# Crystals of the CdI2 type: volume per atom and density

Listed here are 10 crystals of the CdI2 type together with their volume per atom and density. The calculations used PBEsol+D3 as implemented in GPAW. Only the mean atomic mass is not calculated. It is fixed by the formula.

```
crystal  volume per atom (Å³)  density (g/cm³)  mean atomic mass (u)
Ta2N                     12.9            16.07                 125.3
TiTe2                    24.4             6.87                 101.0
SiTe2                    25.7             6.09                  94.4
SnSe2                    25.0             6.13                  92.2
PtS2                     16.2             8.88                  86.4
TaS2                     17.7             7.65                  81.7
HfS2                     20.9             6.42                  80.9
TiSe2                    19.9             5.73                  68.6
MgBr2                    25.6             3.99                  61.4
CdO2                     11.4             6.99                  48.1
```

As a rule, the entries with a larger volume per atom are those with a lower density. The trend does not hold for TiTe2 and TiSe2. Although the volume per atom of TiTe2 is larger (24.4 Å³ versus 19.9 Å³), its density is higher (6.87 g/cm³ versus 5.73 g/cm³). Although the atoms of TiTe2 take up more room than those of TiSe2, their average mass is 101.0 u against 68.6 u. Since density is mean atomic mass divided by volume per atom, this difference in mass is what makes TiTe2 the denser crystal. Volume per atom ranges from 11.4 Å³ for CdO2 up to 25.7 Å³ for SiTe2.